## Mean nearest-neighbour distance and surface energy for a set of films with (010) faces

We calculated the mean nearest-neighbour distance and surface energy of 10 films with (010) faces with EAM. The calculations used LAMMPS 22 Jul 2025. The table gives the results.

| crystal | crystal structure | film | mean nearest-neighbour distance (Å) | surface energy (J/m²) |
|---|---|---|---|---|
| AgAu3Pd2(010) | C2/m | 12.8 Å | 2.746 | 1.446 |
| NiCu5(010) | Cmmm | 21.2 Å | 2.533 | 1.500 |
| Fe4Ni(010) | Fmmm | 6.0 Å | 2.440 | 1.611 |
| TiTa(010) | Cmmm | 4.6 Å | 2.776 | 1.651 |
| FeCo(010) | P2_1/m | 16.0 Å | 2.430 | 1.778 |
| WMo3(010) | Immm | 8.9 Å | 2.711 | 2.283 |
| WMo(010) | Cmmm | 18.0 Å | 2.724 | 2.384 |
| W2Mo(010) | Fmmm | 11.1 Å | 2.719 | 2.432 |
| NiCu3(010) | C2/m | 6.3 Å | 2.492 | 2.440 |
| W3Mo(010) | Cmmm | 9.0 Å | 2.717 | 2.466 |

W3Mo(010) has the highest surface energy, 2.466 J/m². AgAu3Pd2(010) has the lowest surface energy, 1.446 J/m². We find no clear link between surface energy and mean nearest-neighbour distance in these crystals. The mean surface energy is 2.391 J/m² among the 4 crystals that contain molybdenum and 1.738 J/m² among the remaining ones.